## Formation energy and lattice parameter b computed for crystals of space group P-1

I calculated the formation energy and lattice parameter b of 10 crystals of space group P-1 with PBE, using the unnamed code, and the values are collected in the table below.

```
crystal,formation energy (eV/atom),b (Å)
Li2CuW2O8,-1.955,5.471
Li2CuMo2O8,-1.828,5.511
Sc2Nb2AgAu,-0.116,6.392
NaWH3O,-0.398,5.009
NbAgH3O,-0.361,5.165
LiNbH3O,-0.624,5.118
FeCuPt2F12,-1.547,5.527
La2FeSiO6,-2.705,5.410
LaMnCrIr2As12,-0.434,7.430
La2NiSiO6,-2.673,5.412
```

Of all the crystals here, Sc2Nb2AgAu has the highest formation energy, -0.116 eV/atom, and La2FeSiO6 the lowest formation energy, -2.705 eV/atom. In this table, lattice parameter b does not follow formation energy in any consistent direction. I averaged the formation energy separately: -0.367 eV/atom for the 3 crystals that contain niobium, and -1.649 eV/atom for the rest.